Table of work function and density of states near the Fermi level for films with (010) faces

Below are work function and density of states near the Fermi level of 9 films with (010) faces. We calculated them with VASP at the LDA level. Before these calculations, all structures had been relaxed with r2SCAN.

```
crystal         crystal structure    film  work function (eV)  DOS within 0.2 eV of the Fermi level (states/eV per atom)
Zr2NbCN2(010)                Imm2   9.1 Å               3.088                                                       0.37
Zr3HfNbN5(010)               Imm2   9.0 Å               2.776                                                       0.32
Ta2NbCN2(010)                Amm2  18.3 Å               4.785                                                       0.37
TiSi(010)                    Cmmm   6.2 Å               3.838                                                       0.82
TiSiGe(010)                  Fdd2   8.6 Å               3.994                                                       0.76
PdSn(010)                    Pnma   7.9 Å               4.590                                                       0.42
TaW(010)                     Cmme   6.9 Å               5.067                                                       1.02
MoAsP(010)                 Cmc2_1   5.7 Å               5.050                                                       0.77
Cu2GeSe3(010)                Imm2   5.8 Å               5.110                                                       0.25
```

We see no clear pattern between density of states near the Fermi level and work function in this set. The highest density of states near the Fermi level in the table belongs to TaW(010), at 1.02 states/eV per atom. The lowest belongs to Cu2GeSe3(010), at 0.25 states/eV per atom. TiSiGe(010) has a density of states near the Fermi level of 0.76 states/eV per atom and MoAsP(010) one of 0.77 states/eV per atom. Their work function values, 3.994 eV and 5.050 eV, lie well apart.